## Calculated band gaps for crystals of space group R3m

We look at 6 crystals of space group R3m. Their band gaps were calculated with GLLB-SC. The code was GPAW. The atomic positions and cells were first relaxed with r2SCAN+D3(BJ). Unlike the other columns, the mean atomic mass is not computed. The formula gives it.

| crystal | mean atomic mass (u) | band gap (eV) |
|---|---|---|
| HgPbTe2 | 165.75 | 0.880 |
| InSbTe2Se | 114.15 | 0.471 |
| InS | 73.44 | 1.743 |
| InTe | 121.21 | 0.774 |
| InSe | 96.90 | 1.009 |
| MoS2 | 53.36 | 1.335 |

InS has the largest band gap, at 1.743 eV. InSbTe2Se has the smallest, at 0.471 eV. Sort the crystals by mean atomic mass. The band gap then mostly falls along the list. So a higher mean atomic mass tends to go with a smaller band gap. HgPbTe2 and InSbTe2Se are one exception. The mean atomic mass of HgPbTe2 is higher (165.75 u against 114.15 u). But its band gap is larger (0.880 eV against 0.471 eV).